### Density of states near the Fermi level, degree of spin polarisation near the Fermi level and net spin moment per atom of crystals that contain nickel

We calculate the density of states near the Fermi level, degree of spin polarisation near the Fermi level and net spin moment per atom of 10 crystals that contain nickel. We use rSCAN and run the calculations in GPAW. The table below shows the results. All structures are first relaxed with PBEsol. Only then do we compute the values. The mean atomic mass is not a calculated result. It follows from the formula alone.

| crystal | DOS within 0.2 eV of the Fermi level (states/eV per atom) | degree of spin polarisation (%) | mean atomic mass (u) | net moment per atom (μB) |
|---|---|---|---|---|
| FeNiPt2 (P4/mmm) | 0.55 | 54.1 | 126.17 | 1.263 |
| CoNiPtRu (Pmmm) | 0.64 | 18.7 | 103.44 | 1.262 |
| FeCoNiPt (Pmmm) | 0.49 | 39.9 | 92.14 | 1.487 |
| Ni2Pd (CdI2 type) | 1.24 | 75.5 | 74.60 | 0.621 |
| NiCu (P3m1) | 0.95 | 66.7 | 61.12 | 0.288 |
| FeNi3 (Cu3Au type) | 0.57 | 56.2 | 57.98 | 1.308 |
| Fe2Ni (Cmme) | 0.74 | 61.3 | 56.79 | 1.963 |
| VNiSi (half-Heusler) | 1.14 | 94.8 | 45.91 | 0.328 |
| NiO (zinc blende) | 0.72 | 100.0 | 37.35 | 1.000 |
| Li2TiNiS4 (P2/m) | 0.14 | 70.6 | 31.09 | 0.245 |

At the top of the degree of spin polarisation near the Fermi level scale stands NiO, with 100.0 %. At the bottom stands CoNiPtRu, with 18.7 %. As a rule, a higher degree of spin polarisation near the Fermi level comes with a lower mean atomic mass. The rule is a tendency, not a law. An exception is Ni2Pd against Fe2Ni: Ni2Pd has the higher degree of spin polarisation near the Fermi level of the two (75.5 % against 61.3 %), yet its mean atomic mass of 74.60 u is higher than that of Fe2Ni (56.79 u). Group the crystals. Those that contain platinum (3 of them) average 37.6 % in degree of spin polarisation near the Fermi level. The remaining ones average 75.0 %.